In this round I calculated net spin moment per atom, mean nearest-neighbour distance and band gap for 7 crystals that contain chromium using SIESTA with vdW-DF-cx, and I list the values here.

```
crystal  structure  net moment per atom (μB)  mean nearest-neighbour distance (Å)  band gap (eV)
CrSbO3         R3c                     0.000                               2.0202           1.24
LiCrSeS        R3m                     0.750                               2.4918           0.83
CrSBr         Pmmn                     1.000                               2.4155           0.16
Mn2CrO4       C2/c                     0.285                               1.9440           0.27
CrCl3          R-3                     0.750                               2.3372           1.59
NaCrS2        R-3m                     0.750                               2.5210           0.99
CrFe2O4       Imma                     0.337                               1.9307           0.00
```

The net spin moment per atom ranges from 0.000 μB for CrSbO3 to 1.000 μB for CrSBr. On the whole, a larger mean nearest-neighbour distance is mostly found in the crystals whose net spin moment per atom is larger. The trend fails for CrSBr and NaCrS2. CrSBr leads in net spin moment per atom, 1.000 μB to 0.750 μB, and yet its mean nearest-neighbour distance of 2.4155 Å is smaller than the 2.5210 Å of NaCrS2. CrFe2O4 and CrSbO3 break the tendency as well. In my results CrFe2O4 has the larger net spin moment per atom, 0.337 μB against 0.000 μB for CrSbO3, while its mean nearest-neighbour distance of 1.9307 Å is smaller than the 2.0202 Å I obtained for CrSbO3. For the 3 entries that contain oxygen, I get a mean net spin moment per atom of 0.207 μB. The other crystals give a mean of 0.812 μB.